### Point defects in crystals that contain rhodium: change in volume per atom and distance to the site's neighbours

This table gathers 12 point defects in crystals that contain rhodium and gives the change in volume per atom and distance to the site's neighbours of each, as PBEsol predicts them in VASP.

\begin{tabular}{lrrrr}
\hline
crystal & crystal structure & defect & change in volume (\%) & mean distance to neighbours (Å) \\
\hline
RhRu & P-3m1 & 6.25\% Pt & 0.3 & 2.697 \\
RhRu7 & P-6m2 & 14.3\% Mn & -2.5 & 2.594 \\
BaRh2As2 & I4/mmm & 25\% Pt & 0.9 & 2.496 \\
NbRh3 & Cu3Au type & 8.33\% Pd & 0.4 & 2.735 \\
Hf3Rh3Si2Ge & P-6 & Ga-doped, cell of 27 atoms & 0.6 & 2.623 \\
Rh3Te2 & Cmcm & 8.33\% Br & -0.2 & 2.665 \\
YRh & CsCl type & 25\% Ir & 0.0 & 2.928 \\
Zr2Rh & I4/mcm & Fe-doped, cell of 24 atoms & -0.7 & 2.721 \\
Al6Ni5Rh & P4/mmm & 16.7\% Si & -1.2 & 2.396 \\
CaRh2 & cubic Laves & Ta-doped, cell of 24 atoms & -1.6 & 3.036 \\
YRh3B & Pm-3m & Zr-doped, cell of 35 atoms & -0.6 & 2.866 \\
Ti2Al2RhRu3 & P4/mmm & Au-doped, cell of 32 atoms & 1.0 & 2.861 \\
\hline
\end{tabular}

The change in volume per atom and the distance to the site's neighbours show no clear relation in this table.